Shear modulus, Poisson's ratio and electron mean free path at 300 K of crystals with the half-Heusler structure

Below are the shear modulus, Poisson's ratio and electron mean free path at 300 K of 9 crystals with the half-Heusler structure. They were calculated with PBEsol. The program was the unnamed code.

```
crystal,shear modulus (GPa),Poisson's ratio,electron mean free path at 300 K (nm)
CoPtSi,79.20,0.3403,22
InAuSn,16.95,0.3952,12
CuAgSn,23.55,0.3836,15
InNiSb,37.45,0.3277,13
PtRhSi,84.84,0.3389,29
InCuAg,14.74,0.4202,17
CuAgPt,28.49,0.4087,28
AlCuAg,9.11,0.4562,12
MgZnSn,25.12,0.3021,16
```

As a rule, a longer electron mean free path at 300 K goes with a higher shear modulus in this table. InCuAg and InNiSb go against this tendency. The electron mean free path at 300 K of InCuAg is longer, at 17 nm against 13 nm. Yet its shear modulus is lower, at 14.74 GPa against 37.45 GPa. 3 crystals in the table contain platinum. Their mean electron mean free path at 300 K is 26 nm. The mean for the other crystals is 14 nm.